## Crystals of space group R-3m compared by density and longitudinal speed of sound

The table lists 11 crystals of space group R-3m with their density and longitudinal speed of sound. All values come from PBEsol calculations run in the unnamed code.

| crystal | density (g/cm³) | longitudinal speed of sound (km/s) |
|---|---|---|
| PtSnO2 | 9.908 | 4.02 |
| CoW | 15.339 | 4.87 |
| CsLaS2 | 4.426 | 3.96 |
| KCrS2 | 3.283 | 5.83 |
| Cs4ZrHfI12 | 5.034 | 1.94 |
| Mg8TeSe4S3 | 3.832 | 5.74 |
| Y4Se3 | 5.655 | 4.63 |
| YHf2B6 | 9.096 | 7.63 |
| LiRhO2 | 6.323 | 5.59 |
| AlIn | 5.558 | 3.38 |
| Sc4GaPt3 | 9.847 | 4.32 |

Sorting by density does not sort the longitudinal speed of sound. The two look unrelated in this set of crystals. 3 of the crystals contain sulfur. Their average density comes to 3.847 g/cm³. The other crystals average 8.345 g/cm³.